The table below collects the density and mean nearest-neighbour distance for 10 crystals that contain palladium, computed with r2SCAN in the unnamed code. Mean atomic mass is different: there is no calculation behind it, just the chemical formula.

| crystal | structure | mean atomic mass (u) | density (g/cm³) | mean nearest-neighbour distance (Å) |
|---|---|---|---|---|
| ScZnPd | Cmcm | 72.3 | 7.0 | 2.682 |
| Pd4TeSe7 | R3 | 92.2 | 7.3 | 2.493 |
| NaPd4Sb2 | R-3m | 98.9 | 8.2 | 2.713 |
| Ni3Pd3C2 | C2 | 64.9 | 9.5 | 1.936 |
| MnFe2Ni6Pd3 | Pmm2 | 69.8 | 9.5 | 2.560 |
| CuAuPd2Sn | P3m1 | 118.4 | 11.0 | 2.619 |
| CuPd2 | I4/mmm | 92.1 | 11.1 | 2.617 |
| TiPd7 | I4/mmm | 99.1 | 11.1 | 2.724 |
| Zn2AuPd | Heusler | 108.5 | 12.2 | 2.674 |
| AuPd | CsCl type | 151.7 | 15.5 | 2.766 |

On the whole, mean nearest-neighbour distance and mean atomic mass go up together, in the sense that crystals whose mean nearest-neighbour distance is larger mostly have a higher mean atomic mass. Not every pair fits. With 2.713 Å, NaPd4Sb2 has a larger mean nearest-neighbour distance than CuAuPd2Sn (2.619 Å), and still its mean atomic mass of 98.9 u is lower than that of CuAuPd2Sn, 118.4 u. Next, ScZnPd and Pd4TeSe7 give us one more exception. Even though ScZnPd has the larger mean nearest-neighbour distance (2.682 Å, compared with 2.493 Å for Pd4TeSe7), the mean atomic mass of ScZnPd is lower, at 72.3 u against 92.2 u. Similar mean nearest-neighbour distance doesn't mean similar mean atomic mass, as ScZnPd (2.682 Å) and Zn2AuPd (2.674 Å) show with a mean atomic mass of 72.3 u and 108.5 u respectively. If we look down the mean nearest-neighbour distance column, AuPd has the largest mean nearest-neighbour distance, 2.766 Å, while Ni3Pd3C2 has the smallest mean nearest-neighbour distance, 1.936 Å.